Here are 9 crystals that contain silicon with their band gaps. None of these numbers were measured. They come from PBE calculations run in CP2K. The crystal structures were relaxed beforehand with a different method, r2SCAN. The mean atomic mass is simply worked out from the chemical formula, not from the calculations.

```
crystal,structure,mean atomic mass (u),band gap (eV)
Hf2V2Si3Ge,Pm,76.97,0.00
ZrTaMo2Si4,Pmm2,72.05,0.00
TaSiC2,P6_3mc,58.26,0.00
Si5Ge5SnC,Pm,52.86,0.00
SnSiO4,P321,35.13,2.56
Zr3Si3N8,P31c,33.57,1.99
RbAlSiO4,P6_3,29.22,4.76
TiSi2O6,C222,22.23,4.16
Na2SiO3,Cmc2_1,20.34,4.07
```

- Group the crystals by whether they contain oxygen. The 4 that do have a mean band gap of 3.89 eV. The others have 0.40 eV.
- As a rule, the band gap goes down as the mean atomic mass goes up. It is a tendency, not a law.
- Not every crystal fits. RbAlSiO4 has a higher mean atomic mass than Na2SiO3, 29.22 u against 20.34 u. Yet its band gap is larger, 4.76 eV against 4.07 eV.